## Table of minimum optical phonon frequency and Young's modulus: crystals that contain silicon

The table below lists the minimum optical phonon frequency and Young's modulus of 13 crystals that contain silicon, all calculated with LDA in CP2K.

```json
[
  {"crystal": "SiSn", "structure": "R-3m", "min. optical phonon at Γ (cm⁻¹)": 62.2, "Young's modulus (GPa)": 75},
  {"crystal": "Si3Ge5", "structure": "P-43m", "min. optical phonon at Γ (cm⁻¹)": 89.5, "Young's modulus (GPa)": 145},
  {"crystal": "Si3Ge5Sn2", "structure": "Imm2", "min. optical phonon at Γ (cm⁻¹)": 56.7, "Young's modulus (GPa)": 124},
  {"crystal": "Si3Ge", "structure": "R-3m", "min. optical phonon at Γ (cm⁻¹)": 33.5, "Young's modulus (GPa)": 154},
  {"crystal": "Si2Ge3Sn", "structure": "Imm2", "min. optical phonon at Γ (cm⁻¹)": 70.1, "Young's modulus (GPa)": 128},
  {"crystal": "Si2SnC3", "structure": "I-4m2", "min. optical phonon at Γ (cm⁻¹)": 199.0, "Young's modulus (GPa)": 370},
  {"crystal": "SiGe7", "structure": "P-43m", "min. optical phonon at Γ (cm⁻¹)": 77.9, "Young's modulus (GPa)": 137},
  {"crystal": "Si7Sn", "structure": "Pm", "min. optical phonon at Γ (cm⁻¹)": 31.9, "Young's modulus (GPa)": 140},
  {"crystal": "MnSi2", "structure": "I4/mmm", "min. optical phonon at Γ (cm⁻¹)": 281.9, "Young's modulus (GPa)": 333},
  {"crystal": "Si6SnC", "structure": "R3m", "min. optical phonon at Γ (cm⁻¹)": 104.2, "Young's modulus (GPa)": 158},
  {"crystal": "TiSiC2", "structure": "P-4m2", "min. optical phonon at Γ (cm⁻¹)": 265.9, "Young's modulus (GPa)": 169},
  {"crystal": "MoSiGe", "structure": "I4mm", "min. optical phonon at Γ (cm⁻¹)": 198.3, "Young's modulus (GPa)": 404},
  {"crystal": "Si2PbC3", "structure": "I-4m2", "min. optical phonon at Γ (cm⁻¹)": 165.8, "Young's modulus (GPa)": 339}
]
```

Of all entries, MoSiGe shows the highest Young's modulus (404 GPa). At the other end stands SiSn, with 75 GPa. A higher Young's modulus usually goes with a higher minimum optical phonon frequency in this table. Si3Ge and Si2Ge3Sn run counter to this tendency. Si3Ge has the higher Young's modulus of the two, 154 GPa against 128 GPa, but a lower minimum optical phonon frequency, 33.5 cm⁻¹ against 70.1 cm⁻¹. A further exception is Si7Sn compared with SiSn: the Young's modulus of Si7Sn is higher (140 GPa against 75 GPa), yet its minimum optical phonon frequency is lower (31.9 cm⁻¹ against 62.2 cm⁻¹). For MnSi2 the Young's modulus is 333 GPa and the minimum optical phonon frequency 281.9 cm⁻¹. For Si2PbC3 the values are 339 GPa and 165.8 cm⁻¹, so only the minimum optical phonon frequency differs appreciably.